Listed below are 9 crystals that contain silicon with their density of states near the Fermi level and mean nearest-neighbour distance. The values were calculated in CP2K at the LDA level. No calculation was needed for the mean atomic mass, which followed from the formula.

| crystal | mean atomic mass (u) | DOS within 0.2 eV of the Fermi level (states/eV per atom) | mean nearest-neighbour distance (Å) |
|---|---|---|---|
| SiC (rock salt) | 20.05 | 0.13 | 2.00 |
| Si4C (R-3m) | 24.87 | 0.15 | 2.06 |
| TiNiSi2 (Pmn2_1) | 40.68 | 0.34 | 2.37 |
| ScNi2Si2 (I4/mmm) | 43.70 | 0.70 | 2.35 |
| Cr3Si (Pm-3n) | 46.02 | 0.65 | 2.28 |
| TiSiGe (C2/c) | 49.53 | 0.35 | 2.54 |
| Si2Sn (I4/mmm) | 58.29 | 0.45 | 2.63 |
| CdSiAs2 (P3m1) | 72.58 | 0.38 | 2.40 |
| Si2Ge4SnPb (Fmm2) | 84.07 | 0.02 | 2.47 |

In most cases, a larger mean nearest-neighbour distance went with a higher mean atomic mass. The tendency did not hold for TiNiSi2 and Cr3Si. TiNiSi2 had a mean nearest-neighbour distance of 2.37 Å and a mean atomic mass of 40.68 u, while Cr3Si had 2.28 Å and 46.02 u, so the larger mean nearest-neighbour distance came with the lower mean atomic mass.